# Work function, surface energy and mean nearest-neighbour distance of films with (100) faces

The 10 films with (100) faces in the table below were treated with PBEsol in the unnamed plane-wave code, and their calculated work function, surface energy and mean nearest-neighbour distance are listed.

| crystal | crystal structure | film | work function (eV) | surface energy (J/m²) | mean nearest-neighbour distance (Å) |
|---|---|---|---|---|---|
| CoPtSi2(100) | Pmn2_1 | 5.1 Å | 4.87 | 2.1 | 2.2578 |
| ThFe2Si2(100) | I4/mmm | 8.0 Å | 4.33 | 2.4 | 2.3759 |
| LaCo2Ge2(100) | I4/mmm | 4.0 Å | 3.99 | 1.6 | 2.3899 |
| LaFeSi(100) | P4/nmm | 10.1 Å | 3.23 | 1.6 | 2.4447 |
| ThCu2Si2(100) | I4/mmm | 8.2 Å | 4.11 | 1.8 | 2.4820 |
| Ti2Co(100) | I4/mmm | 11.8 Å | 3.85 | 2.6 | 2.4878 |
| ThCu2Ge2(100) | I4/mmm | 4.1 Å | 4.24 | 1.6 | 2.5006 |
| Hf2TaSi2(100) | P4/mbm | 13.6 Å | 4.04 | 2.9 | 2.5636 |
| IrRu(100) | C2/m | 8.8 Å | 5.46 | 2.8 | 2.6291 |
| ScVSn2(100) | Pmn2_1 | 4.2 Å | 4.32 | 1.0 | 2.8379 |

Values of the mean nearest-neighbour distance range from 2.2578 Å for CoPtSi2(100) to 2.8379 Å for ScVSn2(100). For the crystals in the table, the work function and the mean nearest-neighbour distance appear to be unrelated.